Calculations with r2SCAN in the unnamed plane-wave code were carried out for 7 crystals that contain nickel. The table gives the resulting volume per atom, formation energy and density.

```
crystal        structure  volume per atom (Å³)  formation energy (eV/atom)  density (g/cm³)
Ni3Au3Sn2           R-3m                16.221                     -0.0020           12.852
Al6CoNiRu           Imm2                15.449                     -0.3230            4.545
CaNi2        cubic Laves                15.012                     -0.1186            5.806
Ga2Ni              P-3m1                13.938                     -0.1126            7.869
Zn2NiPt             Pmmm                12.930                     -0.4298           12.347
ZrNi6Si3Ge3        P-6m2                12.730                     -0.4030            7.481
Co2Ni3Si10        I4/mmm                12.703                     -0.4114            5.009
```

The formation energy ranges from -0.4298 eV/atom for Zn2NiPt to -0.0020 eV/atom for Ni3Au3Sn2. In most cases, a crystal with a larger volume per atom also has a higher formation energy. Al6CoNiRu and Ga2Ni run against this tendency. Al6CoNiRu has the larger volume per atom of the two (15.449 Å³ against 13.938 Å³), yet its formation energy is lower (-0.3230 eV/atom against -0.1126 eV/atom).